Sheets that contain indium: layer spacing, interlayer binding energy and mean nearest-neighbour distance

The table lists the layer spacing, interlayer binding energy and mean nearest-neighbour distance of 7 sheets that contain indium, calculated with MACE-MPA-0+D3(BJ) in MACE.

| crystal | form | layer spacing (Å) | binding energy of the two layers (J/m²) | mean nearest-neighbour distance (Å) |
|---|---|---|---|---|
| InSbTe2Se | parallel, Te over Te | 10.6299 | 0.268 | 2.921 |
| InSe | turned 180°, Se over a hollow | 8.4828 | 0.282 | 2.664 |
| GaInTeSe | turned 180°, Se over In | 8.5256 | 0.359 | 2.638 |
| GaInSe2 | parallel, Se over Ga | 8.3378 | 0.283 | 2.580 |
| InS | parallel, S over In | 8.2744 | 0.312 | 2.535 |
| GaInSeS | turned 180°, Se over a hollow | 7.9473 | 0.329 | 2.524 |
| GaInS2 | turned 180°, S over a hollow | 7.8820 | 0.339 | 2.452 |

Sorting by layer spacing roughly sorts by mean nearest-neighbour distance too: a larger layer spacing mostly goes with a larger mean nearest-neighbour distance. Compare GaInTeSe and InSe: the layer spacing of GaInTeSe is larger (8.5256 Å against 8.4828 Å), while its mean nearest-neighbour distance of 2.638 Å is smaller than the 2.664 Å of InSe.